**Formation energy and volume per atom of crystals of space group Cmcm**

The table below lists the formation energy and volume per atom of 11 crystals of space group Cmcm, which I calculated with PBE in VASP 6.6.1. Mean atomic masses are taken from the formulas, not from the calculations.

```
crystal      mean atomic mass (u)  formation energy (eV/atom)  volume per atom (Å³)
TiFe3B4                     32.33                      -0.454                   8.6
Ni3BAs                      52.36                      -0.106                  11.2
NaNbO3                      32.78                      -2.537                  12.1
NiCu2Sn                     76.12                      -0.060                  14.0
HoNi5As3                    75.91                      -0.513                  14.6
BaNi5As3                    72.84                      -0.511                  15.8
LuGa4Ni                     85.43                      -0.489                  16.9
ErMn2As2                    85.40                      -0.370                  20.4
Pr3Mg2NiSn4                100.49                      -0.538                  26.0
K2AgBi                      98.76                      -0.344                  37.1
TlGeI3                     131.54                      -0.569                  38.4
```

Formation energy and volume per atom do not appear to be related in any obvious way here. No crystal in the table exceeds NiCu2Sn in formation energy (-0.060 eV/atom), and none falls below NaNbO3 (-2.537 eV/atom).

Measured volumes are usually slightly smaller than those from PBE, so measured densities are usually slightly higher.